Table of band gaps for crystals that contain barium

This table holds the band gaps of 9 crystals that contain barium. The numbers come from SCAN calculations run in GPAW. We did not relax the structures with the same method. The relaxation was done before, with PBEsol. The mean atomic mass does not come from the calculations. You can get it from the formula alone.

```
crystal           structure  band gap (eV)  mean atomic mass (u)
BaCaF4                 R-3m            7.1                  42.2
KBaZrNbO6             F-43m            2.9                  45.7
BaTiO3     cubic perovskite            2.2                  46.6
BaTi2PbO6              Amm2            2.7                  53.6
Ba2TiSnO6            P4/mmm            2.3                  53.7
BaZr2PbO6              Amm2            4.0                  62.3
BaSi2                P6/mmm            0.0                  64.5
K3BaSe2Br            P4/mmm            1.2                  70.4
Ba4SeO3               Pm-3m            2.2                  84.5
```

As a rule, a higher mean atomic mass comes with a smaller band gap. There may be exceptions. The trend is not strict. For BaZr2PbO6 the mean atomic mass is 62.3 u, for BaTiO3 it is 46.6 u. So BaZr2PbO6 has the higher mean atomic mass. But the band gap of BaZr2PbO6 (4.0 eV) is larger than that of BaTiO3 (2.2 eV). BaSi2 has the smallest band gap of all entries. BaCaF4 has the largest band gap.